# A survey of films with (010) faces by calculated mean nearest-neighbour distance and surface energy

Listed below are 10 films with (010) faces, each with its mean nearest-neighbour distance and surface energy as calculated with PET-OMat-S in UPET.

```
crystal         crystal structure    film  mean nearest-neighbour distance (Å)  surface energy (J/m²)
ZnInAgTe3(010)                 Cm   6.7 Å                                2.690                    0.2
Al3Ag(010)                   R-3m   5.8 Å                                2.713                    0.8
ZrGa2(010)                   Cmmm  13.0 Å                                2.820                    1.2
CoCuSi2(010)               Pmn2_1  15.6 Å                                2.311                    1.6
Ga3AlN4(010)                   Cm   4.7 Å                                1.867                    1.9
Fe2NiPt(010)                 C2/m   4.0 Å                                2.446                    2.1
TiW(010)                     Cmmm   9.0 Å                                2.689                    2.2
NbMo(010)                    Cmmm   4.5 Å                                2.661                    2.4
HfTi2N3(010)                 C2/c  13.8 Å                                2.098                    2.4
TaW(010)                     Cmme  11.5 Å                                2.753                    2.7
```

At the top of the range in surface energy stands TaW(010) with 2.7 J/m², while ZnInAgTe3(010), with 0.2 J/m², sits at the bottom. Within this set, knowing the mean nearest-neighbour distance gives no clear indication of the surface energy. ZnInAgTe3(010) and TiW(010) have nearly the same mean nearest-neighbour distance (2.690 Å and 2.689 Å) but clearly different surface energies (0.2 J/m² and 2.2 J/m²).